### Surface energy, band gap, mean nearest-neighbour distance and electron affinity of films that contain fluorine

The surface energy, band gap, mean nearest-neighbour distance and electron affinity of 6 films that contain fluorine are shown below. They were computed with SIESTA 5.4.2 at the PBE level.

| crystal | crystal structure | film | surface energy (J/m²) | band gap (eV) | mean nearest-neighbour distance (Å) | electron affinity (eV) |
|---|---|---|---|---|---|---|
| CdF2(111) | fluorite | 15.9 Å | 0.5 | 3.026 | 2.38 | 4.994 |
| YOF(0001) | R-3m | 18.8 Å | 1.0 | 4.589 | 2.33 | 1.504 |
| YF3(10-10) | P-3m1 | 13.6 Å | 0.4 | 7.171 | 2.23 | 1.545 |
| CaF2(111) | fluorite | 6.2 Å | 0.5 | 6.994 | 2.37 | 0.646 |
| Cs2SiF6(110) | Fm-3m | 12.5 Å | 0.2 | 6.858 | 2.04 | 0.705 |
| PbF2(111) | fluorite | 3.5 Å | 0.4 | 3.551 | 2.59 | 3.102 |

The band gap and the electron affinity tend to move in opposite directions. A larger band gap usually goes with a smaller electron affinity. The tendency does not hold for YF3(10-10) and Cs2SiF6(110). The band gap of YF3(10-10) is larger: 7.171 eV against 6.858 eV. But its electron affinity is larger: 1.545 eV against 0.705 eV. The electron affinity ranges from 0.646 eV for CaF2(111) to 4.994 eV for CdF2(111).